For 15 crystals that contain lutetium I have put together the minimum direct gaps below. None of these numbers are measured. They come from PBE calculations run in CP2K 2026.2. For the crystal structures, a relaxation with another method, PBEsol, was done first. The mean atomic mass column did not need any calculation, since it comes straight from the chemical formula.

| crystal | structure | mean atomic mass (u) | minimum direct gap (eV) |
|---|---|---|---|
| LuYAl2O6 | I-42m | 41.38 | 3.8 |
| LuScGaN3 | I4mm | 55.28 | 0.3 |
| LuYZr2O7 | Imma | 50.76 | 2.6 |
| LuScNi2Sb2 | R3m | 96.81 | 1.1 |
| LuOF | R-3m | 69.99 | 5.3 |
| Lu2YAlO6 | R32 | 56.18 | 2.8 |
| LuScZr2O7 | Imma | 46.76 | 2.1 |
| CsLuHf2O6 | Pmm2 | 76.09 | 4.4 |
| LaLuAl2O6 | Imm2 | 46.38 | 4.5 |
| LuYO3 | R-3c | 62.37 | 3.1 |
| La2LuAlO6 | Pm | 57.58 | 3.5 |
| LuGa2BiO6 | P4/mmm | 61.94 | 2.3 |
| LaLuO3 | Pnma | 72.38 | 4.8 |
| LaLuAl2O6 | R32 | 46.38 | 5.1 |
| Lu2MgTiO6 | P4/mmm | 51.81 | 2.5 |

The minimum direct gap ranges from 0.3 eV for LuScGaN3 up to 5.3 eV for LuOF. Knowing the minimum direct gap of a crystal here tells you little about its mean atomic mass.